Formation energy and minimum direct gap of crystals of space group P2

For 18 crystals of space group P2, the formation energy and minimum direct gap were calculated with PBE in CP2K 2026.2, and the results are collected below. Unlike the other columns, the mean atomic mass is not calculated but taken from the chemical formula.

| crystal | mean atomic mass (u) | formation energy (eV/atom) | minimum direct gap (eV) |
|---|---|---|---|
| GaCuW2O8 | 52 | -1.862 | 0.495 |
| GeSn3O8 | 46 | -1.412 | 0.614 |
| TaAl2BiO8 | 48 | -2.206 | 0.965 |
| HfSiGePbO8 | 51 | -1.970 | 1.130 |
| SiGePbO6 | 45 | -1.489 | 1.555 |
| HfSn3O8 | 55 | -1.959 | 1.774 |
| SiSnCO6 | 28 | -1.461 | 2.511 |
| MgHgW2O8 | 60 | -1.999 | 2.543 |
| HfTi3O8 | 38 | -3.162 | 2.669 |
| HfTi2GeO8 | 40 | -2.757 | 2.783 |
| HfTi2SnO8 | 43 | -2.735 | 2.939 |
| LiAlW2O8 | 44 | -2.405 | 3.140 |
| ZrSiSnO6 | 37 | -2.309 | 3.522 |
| Sc2TaNbO8 | 41 | -3.163 | 3.604 |
| TiSiO4 | 23 | -2.848 | 3.842 |
| SiGeO4 | 27 | -2.080 | 4.082 |
| YScTa2O8 | 52 | -3.287 | 4.235 |
| HfSi3O8 | 33 | -2.693 | 4.758 |

Of the crystals in the table, HfSi3O8 has the largest minimum direct gap, at 4.758 eV, while GaCuW2O8 has the smallest, at 0.495 eV. The minimum direct gap and the formation energy largely run against each other: a larger minimum direct gap usually comes with a lower formation energy.

Not every pair fits, however. Compared with HfTi3O8, SiGeO4 has the larger minimum direct gap, 4.082 eV against 2.669 eV, and still its formation energy of -2.080 eV/atom is higher than the -3.162 eV/atom of HfTi3O8. SiSnCO6 and TaAl2BiO8 also go against the tendency. With 2.511 eV for SiSnCO6 and 0.965 eV for TaAl2BiO8, SiSnCO6 has the larger minimum direct gap, and yet its formation energy of -1.461 eV/atom is higher than that of TaAl2BiO8 at -2.206 eV/atom.